# Calculated mean nearest-neighbour distance, formation energy and density of crystals that contain antimony

The table lists mean nearest-neighbour distance, formation energy and density for 11 crystals that contain antimony. All values were calculated with PET-OMAD-S in UPET.

| crystal | structure | mean nearest-neighbour distance (Å) | formation energy (eV/atom) | density (g/cm³) |
|---|---|---|---|---|
| Sc4SbP3 | Pm-3m | 2.704 | −1.309 | 4.1 |
| Al2InSb2As | Cm | 2.567 | −0.170 | 4.7 |
| In3Sb3As2P4 | Cm | 2.589 | 0.126 | 5.0 |
| AlGa2Sb3 | P6_3mc | 2.649 | −0.118 | 5.1 |
| SrGeSb | R3 | 2.840 | −0.460 | 5.2 |
| AlGaIn2Sb4 | Pm | 2.693 | −0.090 | 5.4 |
| Mg4CuBi2Sb3 | Pm | 2.755 | −0.045 | 5.5 |
| Ge2Sb | P2 | 2.739 | 0.181 | 6.9 |
| ZrSb2 | Fddd | 3.052 | −0.509 | 8.2 |
| NbSb2 | C2/m | 2.840 | −0.325 | 8.4 |
| CuAg2Sb | Pmn2_1 | 2.787 | 0.085 | 9.6 |

Crystals with a higher density mostly have a larger mean nearest-neighbour distance as well. Ge2Sb and SrGeSb break the trend. The density is higher for Ge2Sb (6.9 g/cm³) than for SrGeSb (5.2 g/cm³). The mean nearest-neighbour distance is smaller for Ge2Sb (2.739 Å) than for SrGeSb (2.840 Å).